What we had here were 18 crystals of space group P2_1/m, and for each of them we calculated the band gap and mean nearest-neighbour distance with r2SCAN+D3(BJ), using VASP.

```
crystal	band gap (eV)	mean nearest-neighbour distance (Å)
V2O5	1.8	1.70
ZrTe2S	0.0	2.71
HfS3	1.4	2.32
PtSeS	0.3	2.43
TiSe3	0.2	2.45
ReMoTe4	0.0	2.70
W2Se3S	1.1	2.47
Mo2TeSe2S	1.0	2.49
BiSbTe2Se	0.4	2.97
Re2Te3Se	0.0	2.60
W2Te3Se	0.0	2.68
MgSnO2	2.0	2.02
MoSe2	0.0	2.53
Sn2SeS3	1.3	2.58
MoS2	0.0	2.40
TiS3	0.5	2.24
ZrS3	1.5	2.33
WMoTe4	0.0	2.74
```

We saw mean nearest-neighbour distance run against band gap in the main, so that a larger band gap usually went with a smaller mean nearest-neighbour distance. BiSbTe2Se and MoSe2 were among the cases that broke the trend. With 0.4 eV, BiSbTe2Se had a band gap that was larger than the 0.0 eV of MoSe2, and still its mean nearest-neighbour distance of 2.97 Å was larger than the 2.53 Å of MoSe2. Among the 7 crystals that contain tellurium, the average band gap was 0.2 eV, against 0.9 eV among all the others. For TiS3 0.5 eV, ZrS3 1.5 eV, HfS3 1.4 eV, the band gap neither rose nor fell at every step as the element moved down its group.